**The outward shift of the neighbours, defect formation energy and maximum shift of a host atom of selected silver vacancies, as calculated**

What follows is a table of outward shift of the neighbours, defect formation energy and maximum shift of a host atom for 11 silver vacancies, computed with MACE 0.3.16 at the MACE-MPA-0 level.

```
crystal      crystal structure                                                      defect  mean outward shift of neighbours (Å)  defect formation energy (eV)  max. shift of a host atom (Å)
Ag2GeO3                   Pmmn                                Ag vacancy, cell of 23 atoms                                  0.09                           0.8                          0.133
LiAg2                CdI2 type                                Ag vacancy, cell of 26 atoms                                 -0.03                           0.7                          0.038
Ag                         fcc                                Ag vacancy, cell of 26 atoms                                 -0.03                           0.8                          0.030
InAg6Sn                 P4/mmm        Ag vacancy (next to 8 Ag and 4 In), cell of 31 atoms                                 -0.04                           0.5                          0.069
ScAg                 CsCl type                                Ag vacancy, cell of 31 atoms                                 -0.05                           0.9                          0.052
AgW3                      P2/m                                Ag vacancy, cell of 23 atoms                                 -0.06                           0.6                          0.249
Ni2CuAg3Sn2               Amm2  Ag vacancy (next to 4 Ag, 4 Ni and 4 Sn), cell of 31 atoms                                 -0.06                           0.2                          0.269
Cu3Ag               Cu3Au type                                Ag vacancy, cell of 31 atoms                                 -0.08                           1.0                          0.078
Ga2Ag2Te3S                  C2                                Ag vacancy, cell of 31 atoms                                 -0.16                           0.4                          0.224
AgInTe2                  P-4m2                                Ag vacancy, cell of 31 atoms                                 -0.19                           0.3                          0.203
Li2AlAgN2               Pmn2_1                                Ag vacancy, cell of 23 atoms                                 -0.24                          -0.8                          2.150
```

Among the crystals listed, the highest defect formation energy belongs to the Ag vacancy in Cu3Ag (1.0 eV) and the lowest defect formation energy to the Ag vacancy in Li2AlAgN2 (-0.8 eV). As a rule, though not without exceptions, the crystals whose maximum shift of a host atom is larger are those whose defect formation energy is lower. Set against the Ag vacancy in LiAg2, the Ag vacancy in Cu3Ag breaks the pattern: with 0.078 Å its maximum shift of a host atom is larger than the 0.038 Å of the Ag vacancy in LiAg2, but with 1.0 eV its defect formation energy is higher than the 0.7 eV of the Ag vacancy in LiAg2. All defects are neutral, and their energies refer to atoms exchanged with the pure elements.